Calculations with vdW-DF-cx in SIESTA 5.4.2 gave the mean nearest-neighbour distance, elastic constant C11, shear modulus and elastic constant C44 for 7 crystals that contain hafnium, which are tabulated below.

```
crystal  structure  mean nearest-neighbour distance (Å)  C11 (GPa)  shear modulus (GPa)  C44 (GPa)
HfTe2    CdI2 type                                2.883      89.41                25.09      21.46
HfSe2    CdI2 type                                2.667     124.62                29.45      17.54
HfS2     CdI2 type                                2.542     147.19                28.79      12.50
Hf3N4        Fd-3m                                2.108     333.89                96.48     115.09
HfO2      P4_2/nmc                                2.066     404.58                91.25      47.78
HfMoN2       P-6m2                                2.193     498.47               132.94     115.66
HfWN2        P-6m2                                2.188     562.03               164.32     162.96
```

Of the crystals listed, HfTe2 had the largest mean nearest-neighbour distance (2.883 Å) and HfO2 the smallest (2.066 Å). Crystals with a higher elastic constant C11 mostly showed a smaller mean nearest-neighbour distance. One deviation concerned HfMoN2 and Hf3N4. Although HfMoN2 had the higher elastic constant C11, with 498.47 GPa against 333.89 GPa, its mean nearest-neighbour distance (2.193 Å) was larger than that of Hf3N4 (2.108 Å).